## Calculated Poisson's ratio and density of crystals that contain cobalt

This table holds calculated Poisson's ratio and density for 10 crystals that contain cobalt, obtained with HSE06 in the unnamed code.

| crystal | structure | Poisson's ratio | density (g/cm³) |
|---|---|---|---|
| Al8CoNi3 | Pm-3m | 0.322 | 4.2 |
| CoPtCl6 | R-3 | 0.251 | 4.5 |
| ScCo | CsCl type | 0.220 | 5.8 |
| CoGe2 | rutile | 0.299 | 7.0 |
| ZrTaCo4Si4 | Cmmm | 0.246 | 8.1 |
| GaFeCo2 | Heusler | 0.230 | 8.4 |
| MnCoRhGe | F-43m | 0.295 | 9.1 |
| Ta2Al3Co | R-3m | 0.252 | 9.6 |
| Hf3VCo4 | Im-3m | 0.234 | 11.0 |
| CoPt3 | Cu3Au type | 0.336 | 18.3 |

The lowest Poisson's ratio in the table belonged to ScCo (0.220), the highest to CoPt3 (0.336). No clear relation between Poisson's ratio and density showed up in this table.